### Volume per atom and Debye temperature for a set of crystals of space group P4/mmm

For 13 crystals of space group P4/mmm, we calculated the volume per atom and Debye temperature with r2SCAN as implemented in VASP.

```
crystal   volume per atom (Å³)  elastic Debye temperature (K)
Sc3AlN4                   10.8                            948
Sc3GaN4                   11.0                            829
ZrTiCN                    11.4                            816
Sc3InN4                   11.8                            749
MnSi2                     13.0                            674
KLaZr2O6                  14.1                            560
CaCdO2                    13.5                            487
CdCo2Si                   12.4                            461
CoSiGe                    13.5                            429
Hf3Pd5                    17.1                            274
CdPd                      17.1                            258
Pt2SeS                    17.0                            235
ThSc                      28.6                            209
```

In most cases, the crystals with the larger volume per atom have the lower Debye temperature. A departure from this pattern appears for KLaZr2O6 and CdCo2Si. The volume per atom is larger for KLaZr2O6 (14.1 Å³) than for CdCo2Si (12.4 Å³), yet the Debye temperature is higher for KLaZr2O6 (560 K) than for CdCo2Si (461 K). In the series Sc3AlN4 948 K, Sc3GaN4 829 K, Sc3InN4 749 K, one element moves down a group of the periodic table, and the Debye temperature falls at each step.